Using r2SCAN+D3(BJ)-ATM in the unnamed code, minimum optical phonon frequency and effective electron mass were calculated for 11 crystals of space group R-3m, and the table gives the results.

| crystal | min. optical phonon at Γ (cm⁻¹) | electron mass (mₑ) |
|---|---|---|
| CaCl2 | 169 | 0.91 |
| MgCl2 | 161 | 0.38 |
| CdCl2 | 134 | 0.39 |
| YAuO2 | 96 | 0.41 |
| YAgO2 | 89 | 0.62 |
| AlGaCu2O4 | 63 | 0.57 |
| AlGaAu2O4 | 55 | 0.47 |
| Ba2CuO2F | 51 | 1.13 |
| K5CuSb2 | 39 | 0.22 |
| ZrSn3S8 | 28 | 0.44 |
| ScBN2 | -536 | 0.43 |

Comparing the minimum optical phonon frequency with the effective electron mass row by row gives no clear pattern. A mean minimum optical phonon frequency of 155 cm⁻¹ belongs to the 3 crystals that contain chlorine. For the remaining crystals it is -14 cm⁻¹. The minimum optical phonon frequency is highest for CaCl2 (169 cm⁻¹) and lowest for ScBN2 (-536 cm⁻¹). Negative values in the table of phonon frequencies are to be read as imaginary frequencies, and they show that the structure is not stable in this form.